The following table covers 10 crystals of space group P3m1 that contain selenium. It shows their calculated maximum zone-centre phonon frequency without LO shift, lattice parameter a and shear modulus, obtained with PBEsol in VASP 6.6.1. It is worth remembering that some of these crystals exist only on paper. Calculations of this kind cannot show whether all of them can be made.

```
crystal      max. phonon at Γ, no LO shift (cm⁻¹)  a (Å)  shear modulus (GPa)
Zn2CdSe3                                    226.8  4.080                 22.5
Cd3HgTeSe3                                  186.3  4.386                 13.9
ZnCd2SeS2                                   300.8  4.057                 20.1
MgCdHgSe3                                   280.0  4.295                 14.7
Zn3HgSeS3                                   332.1  3.912                 26.0
ZnCd5Te4Se2                                 189.8  4.439                 15.2
MgCd3Se2S2                                  346.8  4.196                 15.8
GeSn2Te2Se                                  156.6  4.269                 27.1
Cd2TeSe                                     175.8  4.447                 14.1
Zn3CdTe2Se2                                 221.2  4.193                 20.1
```

GeSn2Te2Se has the highest shear modulus in the table, 27.1 GPa. At the other end, Cd3HgTeSe3 has the lowest shear modulus, 13.9 GPa. Most crystals with a larger lattice parameter a have a lower shear modulus. This is a tendency, not a strict rule. The tendency does not hold everywhere. Take GeSn2Te2Se and ZnCd2SeS2. The lattice parameter a of GeSn2Te2Se is 4.269 Å and that of ZnCd2SeS2 is 4.057 Å, so GeSn2Te2Se has the larger lattice parameter a. Even so, the shear modulus of GeSn2Te2Se is higher than that of ZnCd2SeS2, 27.1 GPa compared with 20.1 GPa.